Table of crystals of space group P4mm that contain chlorine with their computed density, band gap and volume per atom

What you see in the table are the density, band gap and volume per atom of 6 crystals of space group P4mm that contain chlorine, calculated with PBE using VASP. The column with the mean atomic mass needs no calculation at all. You can read it off the formula. One thing to remember about PBE is that its volumes are usually slightly too large and its densities slightly too low.

| crystal | density (g/cm³) | mean atomic mass (u) | band gap (eV) | volume per atom (Å³) |
|---|---|---|---|---|
| Pt2B2Cl | 7.2 | 89 | 0.00 | 20.63 |
| AgPdCl3 | 4.1 | 64 | 0.00 | 25.80 |
| CsPbCl3 | 3.9 | 89 | 2.22 | 37.74 |
| SnBrCl3 | 2.7 | 61 | 1.65 | 38.18 |
| LiCoCl3 | 2.4 | 34 | 0.24 | 23.92 |
| KCl | 2.2 | 37 | 4.80 | 28.29 |

In general, a higher density comes with a smaller band gap in this table, with some exceptions. One pair that breaks the pattern is CsPbCl3 and LiCoCl3. The density of CsPbCl3 is 3.9 g/cm³ and that of LiCoCl3 is 2.4 g/cm³, yet the band gap of CsPbCl3, 2.22 eV, is larger than the 0.24 eV of LiCoCl3.